## Crystals of space group Pm that contain selenium: calculated lattice parameter b, band gap and mean nearest-neighbour distance

The table below collects the calculated lattice parameter b, band gap and mean nearest-neighbour distance of 14 crystals of space group Pm that contain selenium, obtained with PBE in CP2K. The mean atomic mass is given by the chemical formula alone and was not calculated.

```
crystal       b (Å)  mean atomic mass (u)  band gap (eV)  mean nearest-neighbour distance (Å)
Hg8Te3Se2S3  4.4804                 140.1            0.0                                2.689
Bi2Sb2Te5Se  4.3719                 137.8            0.4                                3.041
PdPtTe2Se2   3.9681                 119.1            0.0                                2.627
Cd2Hg2Se3S   4.3629                 111.9            0.0                                2.646
Sc2Sb2Te5Se  4.2081                 105.0            0.8                                2.890
Cd8Te3Se2S3  4.4525                  96.0            0.3                                2.671
ZnCd2HgSe3S  4.2601                  95.0            0.2                                2.536
TaNb3Se6     3.4477                  93.3            0.0                                2.588
Cd4SeS3      4.2539                  78.1            0.8                                2.586
ZnCd3Se2S2   4.1945                  78.1            0.6                                2.518
Zn8Te3Se2S3  4.1185                  72.5            0.8                                2.463
Zn4TeSeS2    4.0402                  66.5            0.8                                2.421
Cu2Se3S      3.7667                  66.0            0.0                                2.369
Cu2SeS3      3.6717                  50.4            0.0                                2.233
```

- In general, a higher mean atomic mass goes together with a larger mean nearest-neighbour distance, though not in every case.
- An exception appears with PdPtTe2Se2 and Sc2Sb2Te5Se. Although PdPtTe2Se2 has the higher mean atomic mass (119.1 u against 105.0 u), its mean nearest-neighbour distance of 2.627 Å is smaller than the 2.890 Å of Sc2Sb2Te5Se.
- At the top of the range in mean nearest-neighbour distance stands Bi2Sb2Te5Se with 3.041 Å, while Cu2SeS3, with 2.233 Å, sits at the bottom.
- Down the series Zn8Te3Se2S3 2.463 Å, Cd8Te3Se2S3 2.671 Å, Hg8Te3Se2S3 2.689 Å, the mean nearest-neighbour distance rises at each step.

Band gaps from PBE usually come out smaller than measured values.